**Density and volume per atom of crystals that contain tantalum**

Listed below are the density and volume per atom of 7 crystals that contain tantalum. The values were calculated with SevenNet at the SevenNet-l3i5 level. Unlike the other quantities, the mean atomic mass is fixed by the chemical formula and requires no calculation.

| crystal | structure | mean atomic mass (u) | density (g/cm³) | volume per atom (Å³) |
|---|---|---|---|---|
| Ta2NbPSe10 | Pmm2 | 91.1 | 5.71 | 26.49 |
| Ta2NbC3 | P3 | 81.8 | 11.23 | 12.10 |
| Ta3VC4 | Cmmm | 80.2 | 12.34 | 10.80 |
| Ta3CuO8 | Pmmn | 61.2 | 7.41 | 13.71 |
| Ta2Al8NiCu | P4/mmm | 58.3 | 5.27 | 18.39 |
| TaAl10W | P312 | 52.9 | 5.59 | 15.71 |
| KTaF6 | P4_2/mcm | 41.8 | 3.89 | 17.80 |

With 26.49 Å³, the volume per atom of Ta2NbPSe10 is the largest in the set. The smallest volume per atom, 10.80 Å³, is calculated for Ta3VC4. As a general tendency, crystals whose volume per atom is larger have a lower density. This tendency is not followed by Ta2NbPSe10 and KTaF6. Although the volume per atom of Ta2NbPSe10 is larger (26.49 Å³ against 17.80 Å³), its density of 5.71 g/cm³ is higher than the 3.89 g/cm³ of KTaF6. Ta2NbPSe10 is found to be denser than KTaF6, although its volume per atom is larger. This is explained by the heavier atoms of Ta2NbPSe10, with a mean atomic mass of 91.1 u against 41.8 u.